### Calculated effective electron mass, volume per atom, effective hole mass and formation energy of crystals of space group Pmm2

The data set covers 6 crystals of space group Pmm2. For each of them the effective electron mass, volume per atom, effective hole mass and formation energy were calculated in SIESTA with WC, and the results are listed in the table.

| crystal | electron mass (mₑ) | volume per atom (Å³) | hole mass (mₑ) | formation energy (eV/atom) |
|---|---|---|---|---|
| Sr2ScTaO6 | 0.4 | 13.1 | 1.5 | −3.46 |
| Ca2Zn2SO3 | 0.3 | 13.7 | 0.5 | −1.90 |
| TaNb3N4 | 0.5 | 10.8 | 0.8 | −1.52 |
| Ca2Zn2S3O | 0.3 | 17.6 | 0.5 | −1.51 |
| Mg2Zn2Te3Se | 0.1 | 29.5 | 0.5 | −0.63 |
| Zn2Cd2Te3Se | 0.1 | 29.9 | 0.2 | −0.35 |

The volume per atom is largest for Zn2Cd2Te3Se, with 29.9 Å³, and smallest for TaNb3N4, with 10.8 Å³. Looking at the volume per atom and the effective electron mass side by side, one tends to fall as the other rises: a larger volume per atom mostly comes with a smaller effective electron mass. Averaged over the 3 crystals that contain oxygen, the volume per atom is 14.8 Å³. For the remaining crystals the mean is 23.4 Å³.